# Point defects in crystals that contain silicon: calculated maximum shift of a host atom and defect formation energy

The following table summarizes the maximum shift of a host atom and defect formation energy calculated for 14 point defects in crystals that contain silicon, where every calculation used MACE-MPA-0 in MACE 0.3.16.

| crystal | crystal structure | defect | max. shift of a host atom (Å) | defect formation energy (eV) |
|---|---|---|---|---|
| SiO2 | P6_322 | O vacancy (site 1 of 2), cell of 35 atoms | 0.62 | 5.7 |
| Si7Ge3Sn2 | P3m1 | Ge vacancy (site 2 of 3), cell of 35 atoms | 0.27 | 2.7 |
| Ti3Co3Si2Ge | P-62m | Si vacancy, cell of 26 atoms | 0.23 | 3.6 |
| HfSiO4 | I4_1/amd | O vacancy, cell of 35 atoms | 0.23 | 5.9 |
| NbSi3C4 | P3m1 | Si vacancy (site 1 of 3), cell of 31 atoms | 0.21 | 6.5 |
| Nb2WSi3C6 | P3m1 | Nb-on-W antisite, cell of 48 atoms | 0.17 | −0.8 |
| Be2SiGeAs4 | I-4 | Si vacancy, cell of 39 atoms | 0.17 | 2.7 |
| OsSi | R3 | Si vacancy (4-fold site), +1% biaxial strain in the (111) plane, cell of 31 atoms | 0.15 | 2.1 |
| Si3N4 | P31c | Si interstitial, cell of 29 atoms | 0.12 | 4.2 |
| NiPtSi2 | Pm | Ni vacancy (site 2 of 3), cell of 23 atoms | 0.10 | 1.5 |
| ZrSiS | Cmme | Si-on-S antisite, +1.6% biaxial strain in the (110) plane, cell of 24 atoms | 0.06 | 2.6 |
| Si8Ge3Sn | P3m1 | Ge-on-Si antisite (site 3 of 8), cell of 36 atoms | 0.04 | 0.0 |
| Si13Ge3 | Pm | Ge-on-Si antisite (site 12 of 13), cell of 32 atoms | 0.03 | 0.0 |
| VCoSi | half-Heusler | Si-on-V antisite, cell of 24 atoms | 0.01 | 0.6 |

A larger maximum shift of a host atom is mostly found in crystals whose defect formation energy is also higher. Not all pairs follow the trend. For the Si-on-S antisite in ZrSiS, the defect formation energy is higher than for the Nb-on-W antisite in Nb2WSi3C6 (2.6 eV against −0.8 eV), while the maximum shift of a host atom of the Si-on-S antisite in ZrSiS (0.06 Å) is smaller than that of the Nb-on-W antisite in Nb2WSi3C6 (0.17 Å). We treat the defects as neutral and give their energies for the exchange of atoms with the pure elements.